Density and minimum direct gap of crystals that contain sulfur

Here are calculated values for 11 crystals that contain sulfur, covering density and minimum direct gap, obtained with rev-vdW-DF2 using CP2K 2026.2.

```
crystal            density (g/cm³)  minimum direct gap (eV)
HfPtSe3S (P3m1)              7.688                      1.0
W2MoSe2S4 (Cm)               7.259                      1.4
Mo4Se5S3 (P3m1)              6.083                      1.0
Ge6Te2SeS3 (C2/m)            5.126                      0.2
SnS2 (R-3m)                  4.354                      1.1
Ge2TeS (Cm)                  5.057                      0.8
ZrSn2Se3S3 (P3m1)            4.967                      0.7
Pb6Te2SeS3 (C2/m)            7.531                      0.5
Cu2WS4 (P-42m)               4.770                      1.7
HfS2 (P6_3mc)                6.038                      1.9
TiS3 (P2_1/m)                3.248                      0.3
```

The minimum direct gap spans from 0.2 eV for Ge6Te2SeS3 up to 1.9 eV for HfS2. In this table the minimum direct gap and the density show no clear relation to each other. Averaged over the 3 entries that contain tellurium, the minimum direct gap is 0.5 eV, while the remaining crystals average 1.1 eV.